## Formation energy and band gap across crystals of space group P1 that contain tin

For 18 crystals of space group P1 that contain tin we calculated the formation energy and band gap with r2SCAN in VASP, and the results are gathered in the table below. The mean atomic mass is included for reference and is fixed by the formula, not by any calculation.

```
crystal,mean atomic mass (u),formation energy (eV/atom),band gap (eV)
Rb3KSn2I12,114.2,-1.171,1.014
RbK3Sn2I12,109.1,-1.156,1.125
CdCu2SnTe4,108.6,-0.222,0.000
CaCuAuSn2,107.6,-0.416,0.000
Hg2GeSnAs3P,106.0,-0.015,0.000
Cs4GeSnI7Cl5,99.4,-1.367,0.844
Hg2GeSnAsP3,95.0,0.000,0.000
Ba4Sn3PbS8,85.6,-1.521,1.977
MgIn2SnAs4,84.0,-0.400,0.310
SiSn3Se7S,80.8,-0.423,1.971
ZnCdSn2As2P2,78.4,-0.218,0.532
Si3Ge5SnPb,77.3,0.091,0.464
Si3Ge2Sn3,73.2,0.288,0.000
CdCu2SnSe2S2,72.5,-0.475,0.154
GeSnSeS3,61.1,-0.401,2.342
ZrHf2SnO8,57.9,-3.356,4.206
Si14Ge4SnC,40.7,0.098,0.536
Mg3ZnSi2Sn2O12,31.2,-2.482,2.936
```

Crystals with a higher formation energy mostly have a smaller band gap, although the trend is not strict. One exception to this is Si14Ge4SnC, which has a higher formation energy than CaCuAuSn2 (0.098 eV/atom against -0.416 eV/atom), yet its band gap of 0.536 eV is larger than the 0.000 eV of CaCuAuSn2. Averaged over the 7 crystals that contain germanium, the formation energy is -0.187 eV/atom, compared with -1.076 eV/atom for the rest. The highest formation energy in the table belongs to Si3Ge2Sn3 (0.288 eV/atom), and the lowest to ZrHf2SnO8 (-3.356 eV/atom). Although the formation energy of MgIn2SnAs4 (-0.400 eV/atom) is almost equal to that of GeSnSeS3 (-0.401 eV/atom), the two crystals differ markedly in band gap: 0.310 eV against 2.342 eV.